**Fermi velocity, volume per atom, density and formation energy of crystals that contain copper**

Below are 9 crystals that contain copper with their Fermi velocity, volume per atom, density and formation energy. We computed them with PBEsol, using VASP 6.6.1.

```
crystal           mean Fermi velocity (×10⁵ m/s)  volume per atom (Å³)  density (g/cm³)  formation energy (eV/atom)
MgCuO2 (P-4m2)                              1.65                  10.6              4.7                     -1.5552
MgCuSe2 (R3m)                               3.59                  22.8              4.5                     -0.5676
Ti2CuPd (Pmm2)                              2.50                  14.4              7.6                     -0.3163
TiCu2Ir (F-43m)                             3.93                  13.2             11.5                     -0.2613
MnGa2Cu (P4/mmm)                            5.02                  12.9              8.3                     -0.0958
LaCu (CsCl type)                            4.62                  23.1              7.3                     -0.0728
CuPd3 (Cmmm)                                3.36                  13.8             11.5                     -0.0555
InCuSn (I4mm)                              10.74                  20.2              8.2                      0.0819
CoCu2Ag (R-3m)                              4.15                  12.6              9.7                      0.2079
```

The highest formation energy is found for CoCu2Ag (0.2079 eV/atom), the lowest formation energy for MgCuO2 (-1.5552 eV/atom). Where the formation energy is higher, the Fermi velocity is usually higher too. Compare CuPd3 and TiCu2Ir. CuPd3 has a higher formation energy (-0.0555 eV/atom, against -0.2613 eV/atom for TiCu2Ir), but a lower Fermi velocity (3.36 ×10⁵ m/s, against 3.93 ×10⁵ m/s). The same holds for CoCu2Ag and MnGa2Cu. CoCu2Ag has a higher formation energy than MnGa2Cu (0.2079 eV/atom and -0.0958 eV/atom). Its Fermi velocity, however, is lower (4.15 ×10⁵ m/s and 5.02 ×10⁵ m/s).